## Density and volume per atom across crystals that contain selenium

The table below lists density and volume per atom for 9 crystals that contain selenium, all calculated with PBE in CP2K 2026.2.

```json
[
  {"crystal": "Na2Li2SeO (R-3m)", "density (g/cm³)": 2.354, "volume per atom (Å³)": 18.204},
  {"crystal": "GeSe (rock salt)", "density (g/cm³)": 5.549, "volume per atom (Å³)": 22.685},
  {"crystal": "Na2MoSe4 (P-62m)", "density (g/cm³)": 4.532, "volume per atom (Å³)": 23.964},
  {"crystal": "Hf2Sn2TeSe2S5 (P1)", "density (g/cm³)": 5.508, "volume per atom (Å³)": 26.132},
  {"crystal": "V2Se5 (Cmmm)", "density (g/cm³)": 4.487, "volume per atom (Å³)": 26.263},
  {"crystal": "ZnCdHgSe3 (P3m1)", "density (g/cm³)": 6.035, "volume per atom (Å³)": 28.218},
  {"crystal": "Hf3TiSe8 (Pmm2)", "density (g/cm³)": 5.784, "volume per atom (Å³)": 29.071},
  {"crystal": "HgSe (zinc blende)", "density (g/cm³)": 7.477, "volume per atom (Å³)": 31.044},
  {"crystal": "Cd4Hg4Te3Se4S (Imm2)", "density (g/cm³)": 6.360, "volume per atom (Å³)": 32.353}
]
```

Volume per atom and density tend to go up together here: where the volume per atom is larger, the density is mostly higher as well. V2Se5 and GeSe don't fit this. The volume per atom of V2Se5 is larger (26.263 Å³ vs. 22.685 Å³), but its density of 4.487 g/cm³ is lower than the 5.549 g/cm³ of GeSe. Mean atomic mass divided by volume per atom gives the density. In u and Å³, a factor of 1.6605 converts this to g/cm³. Splitting the table: the 3 crystals that contain mercury average 6.624 g/cm³ in density, the rest 4.702 g/cm³.